In UPET, with PET-OMat-S, the Debye temperature and density were calculated for 14 crystals that contain nitrogen, and the table reports the results.

```
crystal      structure  elastic Debye temperature (K)  density (g/cm³)
Si3N4           P6_3/m                          925.4             3.13
Sc5Al2N7          R-3m                          883.8             4.20
YAl4N5            R-3m                          855.0             4.60
Sc4AlGaN6         Cmmm                          821.2             4.59
ZrTi2N3           C2/m                          715.6             6.03
W3Mo5N8           P3m1                          642.6            11.66
ZrNbCN            P3m1                          604.6             7.39
Ta2Nb3WC3N3       P31m                          552.3            11.45
SrRuNO2         P4/mmm                          509.3             6.27
ZrHfMoN3         P-3m1                          453.0             9.99
Mo3N2              R3m                          404.2             9.29
HfTaN               Pm                          379.8            14.42
AlIn6As2N5         R3m                          269.6             6.04
Pt2NCl           P-4m2                          192.3            11.57
```

At 925.4 K, the Debye temperature of Si3N4 is the highest in the set. That of Pt2NCl, 192.3 K, is the lowest. In general, a higher Debye temperature goes with a lower density in this table. With a Debye temperature of 642.6 K, W3Mo5N8 exceeds AlIn6As2N5 (269.6 K) in this respect, yet the density of W3Mo5N8, 11.66 g/cm³, is higher than that of AlIn6As2N5, 6.04 g/cm³.